## On the mean nearest-neighbour distance and density of crystals of two elements

Collected below are the mean nearest-neighbour distance and density of 11 crystals of two elements, obtained from r2SCAN calculations carried out with VASP 6.6.1. The column for mean atomic mass stands apart from the others, being derived from the formula rather than calculated.

| crystal | structure | mean nearest-neighbour distance (Å) | mean atomic mass (u) | density (g/cm³) |
|---|---|---|---|---|
| In6Pt | P4/mmm | 2.9223 | 126.29 | 8.538 |
| CuCl | wurtzite | 2.2975 | 49.50 | 4.273 |
| AlTl3 | P-6m2 | 3.1753 | 160.03 | 9.717 |
| La3Ni2 | R-3 | 2.8282 | 106.82 | 6.995 |
| Pt3B | Pnma | 2.1467 | 149.01 | 18.631 |
| In6O | R-3m | 2.3771 | 100.70 | 5.459 |
| CuBr | wurtzite | 2.4402 | 71.72 | 5.265 |
| InAg | P2/m | 2.9134 | 111.34 | 8.886 |
| SiSn3 | I-42d | 2.8384 | 96.05 | 6.468 |
| LaSc | Pmma | 3.4236 | 91.93 | 4.916 |
| RhRu2 | C2/c | 2.6474 | 101.68 | 12.416 |

The highest density in the table, 18.631 g/cm³, belongs to Pt3B, whereas CuCl has the lowest, 4.273 g/cm³. Crystals with a higher mean atomic mass tend to have a higher density as well. The tendency is not without exceptions. Thus In6Pt has a higher mean atomic mass than RhRu2 (126.29 u against 101.68 u), yet its density is lower: 8.538 g/cm³ compared with 12.416 g/cm³. Heavier atoms would by themselves make In6Pt denser than RhRu2. The volume per atom, however, is 24.6 Å³ for In6Pt and only 13.6 Å³ for RhRu2, and because density is mass over volume per atom, the larger volume gives In6Pt the lower density. Consider In6O and RhRu2. Their mean atomic mass is practically the same, 100.70 u against 101.68 u, but their density is not, at 5.459 g/cm³ against 12.416 g/cm³.